## Table of density and mean nearest-neighbour distance for crystals of space group P3m1 that contain nitrogen

The table lists density and mean nearest-neighbour distance for 10 crystals of space group P3m1 that contain nitrogen, calculated with PET-OMat-S in UPET.

\begin{tabular}{lrr}
\hline
crystal & density (g/cm³) & mean nearest-neighbour distance (Å) \\
\hline
W4Mo3N7 & 12.925 & 2.18 \\
Hf2NbCN2 & 11.584 & 2.23 \\
Ta2Nb3VN6 & 10.056 & 2.20 \\
GaBSbN & 5.772 & 1.87 \\
YGa2N3 & 5.377 & 2.02 \\
Ti2CN & 5.100 & 2.14 \\
ScGa2N3 & 4.916 & 1.99 \\
GaAlN2 & 4.628 & 1.92 \\
ScAlB2N4 & 3.409 & 1.70 \\
MgSiN2 & 3.008 & 1.80 \\
\hline
\end{tabular}

The mean nearest-neighbour distance ranges from 1.70 Å for ScAlB2N4 to 2.23 Å for Hf2NbCN2. Mean nearest-neighbour distance and density tend to rise together. Compared with GaBSbN, Ti2CN has the larger mean nearest-neighbour distance (2.14 Å against 1.87 Å), yet its density of 5.100 g/cm³ is lower than the 5.772 g/cm³ of GaBSbN.